Listed: density of states near the Fermi level and maximum atomic spin moment of 12 crystals that contain rhodium, computed with PBEsol in FLEUR MaX-R8.1. No calculation was needed for the mean atomic mass, which follows directly from the formula.

| crystal | structure | DOS within 0.2 eV of the Fermi level (states/eV per atom) | max. spin moment of an atom (μB) | mean atomic mass (u) |
|---|---|---|---|---|
| GdIn5Rh | P4/mmm | 0.40 | 6.93 | 119 |
| Co2RhIr | R-3m | 1.43 | 1.58 | 103 |
| FeRh2Sn | Heusler | 1.36 | 3.08 | 95 |
| FeNiPdRh | Pmmm | 0.80 | 3.07 | 81 |
| CoRh | Pm | 1.41 | 1.75 | 81 |
| CoRh | WC type | 1.24 | 1.89 | 81 |
| CoRh | Amm2 | 1.44 | 1.73 | 81 |
| FeRh | CsCl type | 1.05 | 3.17 | 79 |
| Co7Rh3 | P3m1 | 1.05 | 1.80 | 72 |
| Co3Rh | R-3m | 1.30 | 1.76 | 70 |
| Co2NiRh | Pmm2 | 0.99 | 1.81 | 70 |
| Co5Rh | C2/m | 1.27 | 1.78 | 66 |

The maximum atomic spin moment ranges from 1.58 μB for Co2RhIr to 6.93 μB for GdIn5Rh. A larger maximum atomic spin moment mostly goes with a lower density of states near the Fermi level here. Compare FeRh2Sn (maximum atomic spin moment 3.08 μB, density of states near the Fermi level 1.36 states/eV per atom) with Co7Rh3 (maximum atomic spin moment 1.80 μB, density of states near the Fermi level 1.05 states/eV per atom). FeRh2Sn has the larger maximum atomic spin moment, yet the higher density of states near the Fermi level. The maximum atomic spin moment of FeRh2Sn (3.08 μB) is close to that of FeNiPdRh (3.07 μB). Their density of states near the Fermi level, however, is 1.36 states/eV per atom and 0.80 states/eV per atom respectively. The 8 crystals that contain cobalt have a mean maximum atomic spin moment of 1.76 μB, the others a mean of 4.06 μB.